The table we put together listed the density of states near the Fermi level and surface energy of 8 films that contain tantalum, all calculated with PBE in CP2K.

```
crystal	crystal structure	film	DOS within 0.2 eV of the Fermi level (states/eV per atom)	surface energy (J/m²)
TaWO4(010)	Cmmm	14.2 Å	0.4	1.2
TaNbVC3(010)	Imm2	6.6 Å	0.5	1.5
TaAl3(100)	I4/mmm	5.8 Å	0.6	2.0
TaWMo(010)	Fmm2	4.6 Å	1.2	2.8
TaNbN2(11-20)	P-6m2	4.4 Å	0.9	3.0
TaMo(100)	Cmmm	6.5 Å	1.8	3.3
TaNbC2(010)	C2/m	4.7 Å	0.6	3.4
ZrTa2C3(001)	Immm	9.6 Å	0.4	3.8
```

Put side by side, density of states near the Fermi level and surface energy showed no clear relation for these crystals.